A table of point defects in crystals that contain phosphorus with their distance to the site's neighbours and change in volume per atom

For this exercise, the distance to the site's neighbours and change in volume per atom of 10 point defects in crystals that contain phosphorus were calculated with PBE, using GPAW, and collected in the table below.

| crystal | crystal structure | defect | mean distance to neighbours (Å) | change in volume (%) |
|---|---|---|---|---|
| BPO4 | I-4 | Ge-doped, cell of 30 atoms | 1.93 | 9.637 |
| In2AsP | Cm | S-doped, cell of 24 atoms | 2.69 | 1.294 |
| SrCuP | P6_3/mmc | S-doped, cell of 24 atoms | 2.51 | 0.201 |
| Al2InAsP2 | Cm | 12.5% Se | 2.65 | 1.621 |
| Ga2In4Sb3P3 | Pmm2 | 25% Cd | 2.82 | -1.419 |
| NbAsP | C2/m | 8.33% W | 2.66 | -0.570 |
| In4As3P | Pmm2 | 8.33% Te | 2.93 | 2.275 |
| In4AsP3 | R3m | Ge-doped, cell of 32 atoms | 2.63 | 0.062 |
| InP | I-4m2 | C-doped, −1.5% biaxial strain in the (001) plane, cell of 32 atoms | 2.23 | -1.884 |
| Al2In3As3P2 | R3m | Pb-doped, cell of 30 atoms | 2.73 | 1.756 |

Sorting the crystals by change in volume per atom left their distance to the site's neighbours values in no recognisable order.